# Minimum direct gap, ionisation energy and electron affinity of films with (110) faces that contain silicon

For 7 films with (110) faces that contain silicon we calculated the minimum direct gap, ionisation energy and electron affinity with HSE06@PBE, using GPAW 26.7.0, and collected the results in the table below. The crystal structures were relaxed beforehand with a different method, PBE.

| crystal | crystal structure | film | minimum direct gap (eV) | ionisation energy (eV) | electron affinity (eV) |
|---|---|---|---|---|---|
| HfSiO4(110) | F-43m | 8.7 Å | 2.469 | 7.170 | 4.706 |
| SiC(110) | zinc blende | 12.4 Å, H-capped | 2.769 | 5.665 | 2.911 |
| Si(110) | diamond | 3.9 Å, H-capped | 2.874 | 5.548 | 2.674 |
| SiO2(110) | C222_1 | 13.2 Å | 3.473 | 7.887 | 4.414 |
| SiGeO4(110) | C222_1 | 10.1 Å | 5.787 | 9.746 | 4.072 |
| ZrSiO4(110) | F-43m | 8.8 Å | 2.796 | 7.149 | 4.366 |
| SiGe(110) | zinc blende | 6.0 Å, H-capped | 2.174 | 5.098 | 2.924 |

Across the table, a higher ionisation energy tends to go with a larger minimum direct gap. HfSiO4(110) and Si(110) are an example where the tendency fails: the ionisation energy of HfSiO4(110) is higher (7.170 eV against 5.548 eV), and still its minimum direct gap, 2.469 eV, is smaller than the 2.874 eV found for Si(110). Averaging the ionisation energy over the 4 crystals that contain oxygen gives 7.988 eV. The same average over the other crystals gives 5.437 eV.